Below are 15 crystals of two elements with their density of states near the Fermi level, maximum atomic orbital moment and net spin moment per atom, all computed at the PBEsol+SOC level using VASP 6.6.1. Structural relaxation was done separately, with PBEsol.

| crystal | DOS within 0.2 eV of the Fermi level (states/eV per atom) | max. orbital moment of an atom (μB) | net moment per atom (μB) |
|---|---|---|---|
| CoCu (CsCl type) | 0.9 | 0.087 | 0.721 |
| FeCo (CsCl type) | 0.8 | 0.066 | 2.236 |
| FePt (P4/mmm) | 0.7 | 0.062 | 1.587 |
| FeCu (P4/mmm) | 1.0 | 0.054 | 1.253 |
| HfFe2 (cubic Laves) | 0.9 | 0.051 | 0.996 |
| FeMo (CsCl type) | 1.0 | 0.049 | 0.908 |
| YFe2 (cubic Laves) | 0.9 | 0.041 | 0.961 |
| VCo2 (Immm) | 1.4 | 0.038 | 0.412 |
| MnFe (CsCl type) | 1.1 | 0.032 | 1.518 |
| CrB2 (P6/mmm) | 0.9 | 0.014 | 0.222 |
| MnZn2 (P4/mmm) | 0.8 | 0.013 | 0.904 |
| Mn3Si (Pm-3n) | 1.4 | 0.009 | 0.407 |
| MnFe (R-3m) | 1.6 | 0.004 | 0.107 |
| CoSb (P6/mmm) | 0.8 | 0.002 | 0.167 |
| MnB2 (P6/mmm) | 0.3 | 0.001 | 0.579 |

Of all entries, FeCo has the largest net spin moment per atom, at 2.236 μB, and MnFe (R-3m) the smallest, at 0.107 μB. Crystals with a larger net spin moment per atom tend to have a larger maximum atomic orbital moment as well. Despite a net spin moment per atom of 1.518 μB, larger than the 0.721 μB of CoCu, MnFe (CsCl type) has a maximum atomic orbital moment of 0.032 μB, which is smaller than the 0.087 μB of CoCu.